This table contains 12 films with (11-20) faces. Their mean nearest-neighbour distance and surface energy were computed in UPET with PET-MAD-S 1.6.

| crystal | crystal structure | film | mean nearest-neighbour distance (Å) | surface energy (J/m²) |
|---|---|---|---|---|
| ScAlN2(11-20) | P3m1 | 8.3 Å | 1.9009 | 1.598 |
| InAlN2(11-20) | P3m1 | 9.9 Å | 1.9168 | 1.509 |
| GaInN2(11-20) | R3m | 5.0 Å | 1.9275 | 1.567 |
| AlGa2BAs4(11-20) | P3m1 | 7.7 Å | 2.2817 | 0.515 |
| AlGaAu(11-20) | R-3m | 6.4 Å | 2.5939 | 1.075 |
| NbSiC2(11-20) | P6_3mc | 6.4 Å | 1.8700 | 1.885 |
| CsNaCl2(11-20) | R-3m | 8.9 Å | 2.8661 | 0.192 |
| Y2ScInN4(11-20) | R3m | 6.7 Å | 2.1632 | 2.094 |
| CaIn2(11-20) | P6_3/mmc | 9.7 Å | 3.0425 | 0.833 |
| CsMgCl3(11-20) | P6_3/mmc | 14.9 Å | 2.6837 | 0.202 |
| ZrNbC2(11-20) | R-3m | 6.5 Å | 2.1164 | 3.297 |
| Pb3Te2Se(11-20) | P-3m1 | 6.8 Å | 2.9999 | 0.525 |

Of all entries, ZrNbC2(11-20) has the highest surface energy, at 3.297 J/m², while CsNaCl2(11-20) has the lowest, at 0.192 J/m². A tendency is seen for the surface energy to fall as the mean nearest-neighbour distance rises: a larger mean nearest-neighbour distance mostly goes with a lower surface energy. Against the trend, a larger mean nearest-neighbour distance is found for Y2ScInN4(11-20) than for InAlN2(11-20) (2.1632 Å and 1.9168 Å), whereas the surface energy of Y2ScInN4(11-20) is higher: 2.094 J/m², compared with 1.509 J/m². A deviation of the same kind is observed for CaIn2(11-20) relative to CsMgCl3(11-20). The mean nearest-neighbour distance of CaIn2(11-20) is larger, at 3.0425 Å against 2.6837 Å, but a higher surface energy is obtained for it (0.833 J/m² against 0.202 J/m²).